The following table collects the calculated density and volume per atom of 7 crystals that contain lithium. The calculations were carried out in UPET at the PET-OMat-S level. The mean atomic mass given in the table is not a result of the calculations but follows directly from the chemical formula.

```
crystal	density (g/cm³)	volume per atom (Å³)	mean atomic mass (u)
LiI (wurtzite)	3.33	33.4	66.9
LiNiAsO4 (I-4)	3.65	13.3	29.2
NaLiV4O8 (F-43m)	3.81	11.3	25.8
Na2LiCo3O6 (C2/m)	4.90	9.2	27.1
LiLaGa6 (P4/mmm)	5.94	19.7	70.5
LiLa2RuO6 (P2_1/c)	6.35	12.6	48.2
Li2Ta3NbAg2O12 (R3)	7.37	11.9	52.9
```

With respect to the volume per atom, the extremes are LiI at 33.4 Å³ and Na2LiCo3O6 at 9.2 Å³. Crystals with a larger volume per atom tend to have a higher mean atomic mass as well. The tendency does not hold for LiNiAsO4 and Li2Ta3NbAg2O12. With a volume per atom of 13.3 Å³, LiNiAsO4 exceeds Li2Ta3NbAg2O12 (11.9 Å³), but the mean atomic mass of LiNiAsO4, 29.2 u, is lower than that of Li2Ta3NbAg2O12, 52.9 u.